This table collects calculated mean nearest-neighbour distance and surface energy for 18 films with (001) faces, obtained with MACE-MPA-0 in MACE 0.3.16.

| crystal | crystal structure | film | mean nearest-neighbour distance (Å) | surface energy (J/m²) |
|---|---|---|---|---|
| Bi2Se3(001) | Pnma | 5.7 Å | 2.718 | 0.21 |
| ReTe2(001) | Pa-3 | 6.5 Å | 2.692 | 0.22 |
| NaMgAs(001) | P4/nmm | 7.2 Å | 2.912 | 0.28 |
| NdS(001) | rock salt | 5.8 Å | 2.863 | 0.52 |
| ScTaO4(001) | C2/m | 19.5 Å | 1.951 | 0.62 |
| InN(001) | rock salt | 11.8 Å | 2.339 | 0.73 |
| TaAlO4(001) | C2/m | 18.5 Å | 1.881 | 0.77 |
| LuNbO4(001) | P2/c | 10.4 Å | 1.960 | 0.91 |
| NaLuO2(001) | I4_1/amd | 7.5 Å | 2.213 | 0.92 |
| NiCu2Sn(001) | Cmcm | 8.7 Å | 2.595 | 0.96 |
| TiAl2(001) | I4_1/amd | 12.1 Å | 2.740 | 1.67 |
| AlGaO3(001) | C2/m | 22.4 Å | 1.845 | 1.87 |
| HfO2(001) | P4_2/mnm | 4.8 Å | 2.003 | 2.24 |
| FeNi(001) | Pmma | 12.9 Å | 2.483 | 2.38 |
| Al2CoNi(001) | P2_1 | 18.3 Å | 2.389 | 2.48 |
| Fe(001) | bcc | 12.7 Å | 2.476 | 2.50 |
| TaMo2(001) | Cmcm | 11.2 Å | 2.710 | 2.87 |
| W(001) | bcc | 6.4 Å | 2.706 | 4.17 |

Across the table, knowing the mean nearest-neighbour distance of a crystal says little about its surface energy.